Point defects in crystals that contain nitrogen: maximum shift of a host atom, density of states near the Fermi level and outward shift of the neighbours

For 7 point defects in crystals that contain nitrogen, the maximum shift of a host atom, density of states near the Fermi level and outward shift of the neighbours were computed at the r2SCAN level with the unnamed plane-wave code. The table gives the results.

| crystal | crystal structure | defect | max. shift of a host atom (Å) | DOS within 0.4 eV of the Fermi level (states/eV per atom) | mean outward shift of neighbours (Å) |
|---|---|---|---|---|---|
| Ti4C3N | Pm-3m | N-on-C antisite, cell of 32 atoms | 0.015 | 0.241 | 0.0 |
| TaNbN2 | P-6m2 | Nb-on-Ta antisite, cell of 48 atoms | 0.017 | 0.164 | 0.0 |
| ZrHfN2 | Pm | N vacancy (site 1 of 6), cell of 23 atoms | 0.035 | 0.311 | 0.0 |
| ZrHf2Ta3N6 | P3m1 | Hf-on-Ta antisite (site 1 of 3), cell of 48 atoms | 0.036 | 0.285 | 0.0 |
| Hf2AlN | P6_3/mmc | N-on-Al antisite, cell of 32 atoms | 0.223 | 0.352 | 0.0 |
| AlGaPN | R3m | N-on-P antisite, cell of 52 atoms | 0.285 | 0.086 | -0.2 |
| In5As4N | R3m | As vacancy (site 4 of 4), cell of 29 atoms | 0.406 | 0.108 | -0.2 |

In most pairs of crystals, the one with the larger outward shift of the neighbours has the smaller maximum shift of a host atom. The As vacancy in In5As4N reaches the largest maximum shift of a host atom in the table (0.406 Å), while the N-on-C antisite in Ti4C3N has the smallest (0.015 Å).